For 14 films that contain nickel, the table reports density of states near the Fermi level, work function and maximum atomic spin moment. All entries come from PBEsol calculations run in VASP.

| crystal | crystal structure | film | DOS within 0.2 eV of the Fermi level (states/eV per atom) | work function (eV) | max. spin moment of an atom (μB) |
|---|---|---|---|---|---|
| FeNi2(110) | I4/mmm | 7.0 Å | 1.08 | 4.767 | 3.0 |
| FeNiPt2(110) | Pmmm | 8.6 Å | 1.11 | 5.315 | 3.1 |
| NiCu(001) | – | 8 Å, Cu at the surface | 1.22 | 4.470 | 0.3 |
| Ni4Pd(10-11) | R-3m | 6.6 Å | 1.68 | 4.904 | 0.8 |
| MnNiTe2(11-20) | R-3m | 5.7 Å | 0.52 | 4.258 | 4.0 |
| Fe3Ni2(110) | – | 8 Å, Fe at the surface | 1.10 | 4.478 | 2.8 |
| MnNiAs2(11-20) | – | 7 Å, Mn at the surface | 0.66 | 4.789 | 2.4 |
| ScMnNi2P2(010) | Pmc2_1 | 13.7 Å | 0.69 | 3.145 | 3.0 |
| CoNiPd(110) | I4mm | 7.3 Å | 1.23 | 4.957 | 2.0 |
| Ni2Pt(001) | – | 12 Å, Ni at the surface | 1.66 | 4.660 | 0.8 |
| AlNi3(311) | Cu3Au type | 5.3 Å | 1.16 | 4.579 | 0.4 |
| TiVNiGe(100) | Pmn2_1 | 6.3 Å | 1.12 | 4.468 | 1.6 |
| Fe2NiCu3(010) | – | 11 Å, Fe at the surface | 0.83 | 4.723 | 2.8 |
| FeNi(001) | C2/m | 12.8 Å | 0.91 | 4.245 | 2.9 |

Across the table, density of states near the Fermi level mostly falls as maximum atomic spin moment increases, so a larger maximum atomic spin moment tends to mean a lower density of states near the Fermi level. Consider FeNiPt2(110) and MnNiAs2(11-20). Although the maximum atomic spin moment of FeNiPt2(110) is larger (3.1 μB against 2.4 μB), its density of states near the Fermi level is higher: 1.11 states/eV per atom against 0.66 states/eV per atom. Splitting the table, the 3 crystals that contain manganese average 0.62 states/eV per atom in density of states near the Fermi level, while the others average 1.19 states/eV per atom.